Density of states near the Fermi level and volume per atom of crystals that contain aluminium

Below are 9 crystals that contain aluminium with their density of states near the Fermi level and volume per atom. We computed them with PBE, using the unnamed plane-wave code. The densities here are likely slightly too low. PBE usually gives volumes slightly larger than measured.

| crystal | DOS within 0.2 eV of the Fermi level (states/eV per atom) | volume per atom (Å³) |
|---|---|---|
| Al2CuB6 (R-3m) | 0.2 | 8.556 |
| Al4AsPTe3 (P-6m2) | 0.3 | 26.735 |
| KBaAl2Au2 (Cm) | 0.4 | 26.892 |
| Al4Pt3Ir (R3) | 0.5 | 14.732 |
| AlIn (CsCl type) | 0.5 | 22.529 |
| TiAl2CoAg2 (Amm2) | 0.6 | 15.272 |
| AlFe6BiN2 (Fm-3m) | 0.7 | 11.827 |
| Al2Os6C (P4/mmm) | 1.0 | 13.733 |
| Mn2AlBi (Pmn2_1) | 1.0 | 17.783 |

Sorted by density of states near the Fermi level, the crystals show no clear pattern in volume per atom.